Computed values for films with (001) faces that contain palladium: surface energy, mean nearest-neighbour distance, density of states near the Fermi level and work function

The table covers 7 films with (001) faces that contain palladium. Its columns give the surface energy, mean nearest-neighbour distance, density of states near the Fermi level and work function, as calculated with PBEsol in GPAW.

| crystal | crystal structure | film | surface energy (J/m²) | mean nearest-neighbour distance (Å) | DOS within 0.2 eV of the Fermi level (states/eV per atom) | work function (eV) |
|---|---|---|---|---|---|---|
| PdF2(001) | rutile | 8.7 Å | 0.60 | 2.0276 | 0.802 | 5.47 |
| Pd(001) | fcc | 15.5 Å | 1.91 | 2.7318 | 2.183 | 5.22 |
| CoPdSiGe(001) | P2_1 | 14.1 Å | 1.07 | 2.3556 | 0.475 | 4.71 |
| GaPd2(001) | Pnma | 15.6 Å | 1.70 | 2.5271 | 0.396 | 4.61 |
| PdGe(001) | Pnma | 12.4 Å | 1.44 | 2.4849 | 0.399 | 4.53 |
| NiPdGe(001) | P4/nmm | 12.4 Å | 1.28 | 2.4183 | 0.193 | 4.44 |
| Mn2AgPdAs2(001) | P-4m2 | 6.5 Å | 0.72 | 2.7232 | 0.264 | 4.21 |

The smallest work function is found for Mn2AgPdAs2(001), with 4.21 eV. The largest is found for PdF2(001), with 5.47 eV. Crystals with a larger work function mostly have a higher density of states near the Fermi level as well. PdF2(001) and Pd(001) are an exception. PdF2(001) has the larger work function (5.47 eV against 5.22 eV). Yet its density of states near the Fermi level is lower, at 0.802 states/eV per atom against 2.183 states/eV per atom.